This table gives the lattice parameter a, minimum optical phonon frequency, formation energy and band gap of 9 crystals of space group F-43m that contain tellurium. The figures were calculated, using PBE within the unnamed code.

| crystal | a (Å) | min. optical phonon at Γ (cm⁻¹) | formation energy (eV/atom) | band gap (eV) |
|---|---|---|---|---|
| Cr4AlCuTe8 | 11.376 | 69.0 | -0.232 | 0.0 |
| TaTeS | 10.636 | 68.7 | -0.661 | 0.0 |
| LaAgPbTeO6 | 8.384 | -249.1 | -1.314 | 0.3 |
| BaLiBiTeO6 | 8.061 | -230.8 | -1.575 | 1.6 |
| BaLaAgTeO6 | 8.440 | -238.5 | -1.756 | 0.2 |
| SrLaCuTeO6 | 8.100 | -211.7 | -1.865 | 0.0 |
| KSrLaTeO6 | 8.514 | -247.6 | -1.925 | 2.3 |
| NaSrLaTeO6 | 8.160 | -218.5 | -2.135 | 3.0 |
| BaNaLaTeO6 | 8.262 | -208.3 | -2.139 | 2.8 |

The band gap and the formation energy tend to move in opposite directions: a larger band gap mostly goes with a lower formation energy. The trend does not hold for LaAgPbTeO6 and SrLaCuTeO6. Although the band gap of LaAgPbTeO6 is larger (0.3 eV against 0.0 eV), its formation energy of -1.314 eV/atom is higher than the -1.865 eV/atom of SrLaCuTeO6.

With PBE, calculated band gaps tend to fall below the measured values. A word on the signs in the table: any negative frequency should be read as imaginary, which tells us the structure is unstable in this form.